Crystals of four elements compared by bulk modulus, maximum zone-centre phonon frequency without LO shift and Young's modulus

Below are 9 crystals of four elements with their bulk modulus, maximum zone-centre phonon frequency without LO shift and Young's modulus, as calculated using SevenNet 0.13.0 with SevenNet-l3i5+D3(BJ).

```json
[
  {"crystal": "Bi2Sb2Te3Se3", "structure": "Cm", "bulk modulus (GPa)": 37.91, "max. phonon at Γ, no LO shift (cm⁻¹)": 166.4, "Young's modulus (GPa)": 40.8},
  {"crystal": "BiSb3Te4Se2", "structure": "Pm", "bulk modulus (GPa)": 43.27, "max. phonon at Γ, no LO shift (cm⁻¹)": 173.5, "Young's modulus (GPa)": 42.8},
  {"crystal": "AlGaIn2S6", "structure": "R3", "bulk modulus (GPa)": 83.39, "max. phonon at Γ, no LO shift (cm⁻¹)": 354.3, "Young's modulus (GPa)": 58.6},
  {"crystal": "Ga3In2As4N", "structure": "R3m", "bulk modulus (GPa)": 59.25, "max. phonon at Γ, no LO shift (cm⁻¹)": 457.1, "Young's modulus (GPa)": 59.2},
  {"crystal": "BaLa2HfO6", "structure": "P2_1/c", "bulk modulus (GPa)": 108.08, "max. phonon at Γ, no LO shift (cm⁻¹)": 641.8, "Young's modulus (GPa)": 124.6},
  {"crystal": "Zn2AlIn3O8", "structure": "R-3m", "bulk modulus (GPa)": 157.12, "max. phonon at Γ, no LO shift (cm⁻¹)": 610.1, "Young's modulus (GPa)": 167.8},
  {"crystal": "ScGa2InO6", "structure": "R3", "bulk modulus (GPa)": 167.06, "max. phonon at Γ, no LO shift (cm⁻¹)": 625.2, "Young's modulus (GPa)": 183.2},
  {"crystal": "NaLaSn2O6", "structure": "P4/mmm", "bulk modulus (GPa)": 156.87, "max. phonon at Γ, no LO shift (cm⁻¹)": 756.2, "Young's modulus (GPa)": 199.0},
  {"crystal": "NaYSn2O6", "structure": "P4/mmm", "bulk modulus (GPa)": 159.73, "max. phonon at Γ, no LO shift (cm⁻¹)": 752.8, "Young's modulus (GPa)": 200.8}
]
```

Of all entries, NaLaSn2O6 has the highest maximum zone-centre phonon frequency without LO shift at 756.2 cm⁻¹, while Bi2Sb2Te3Se3 has the lowest at 166.4 cm⁻¹. Crystals with a higher maximum zone-centre phonon frequency without LO shift mostly have a higher Young's modulus as well, though not in every case. Against the tendency, BaLa2HfO6 shows a higher maximum zone-centre phonon frequency without LO shift than Zn2AlIn3O8 (641.8 cm⁻¹ vs. 610.1 cm⁻¹), while its Young's modulus is lower (124.6 GPa vs. 167.8 GPa). Calculations of this kind do not show whether all of these crystals can be made, and some exist only on paper.